For this exercise we take 12 crystals that contain sulfur and tabulate their mean nearest-neighbour distance and density, values that were calculated with MACE-MPA-0+D3(BJ) using MACE. The mean atomic mass in the table is not a result of the calculations but follows directly from the formula.

| crystal | mean nearest-neighbour distance (Å) | density (g/cm³) | mean atomic mass (u) |
|---|---|---|---|
| Bi2Sb2Te4SeS (Cm) | 2.956 | 7.043 | 128.29 |
| BiAsTe2S (R3m) | 2.882 | 6.594 | 114.23 |
| As2Te2S (R3m) | 2.734 | 5.960 | 87.42 |
| HfSeS (P-3m1) | 2.576 | 7.063 | 96.51 |
| HfSeS (Pm) | 2.573 | 7.068 | 96.51 |
| ZrHfSn2S8 (C2/m) | 2.557 | 4.616 | 63.63 |
| TiSnSe2S2 (P3m1) | 2.545 | 4.830 | 64.77 |
| PtSnSe2S2 (P3m1) | 2.534 | 6.665 | 89.31 |
| ZrS2 (Pca2_1) | 2.522 | 4.436 | 51.78 |
| Ta2Te2S9 (Fdd2) | 2.383 | 5.005 | 69.66 |
| Ga2SeS4 (C2/m) | 2.295 | 3.671 | 49.52 |
| PS2 (C2/m) | 2.100 | 2.466 | 31.70 |

Of all the crystals in the table, Bi2Sb2Te4SeS has the largest mean nearest-neighbour distance, 2.956 Å, and PS2 the smallest, 2.100 Å. As a rule, though not without exceptions, a larger mean nearest-neighbour distance goes together with a higher mean atomic mass in this table. One exception is As2Te2S compared with HfSeS (Pm). Its mean nearest-neighbour distance of 2.734 Å exceeds the 2.573 Å of HfSeS (Pm), while its mean atomic mass of 87.42 u is lower than the 96.51 u of HfSeS (Pm).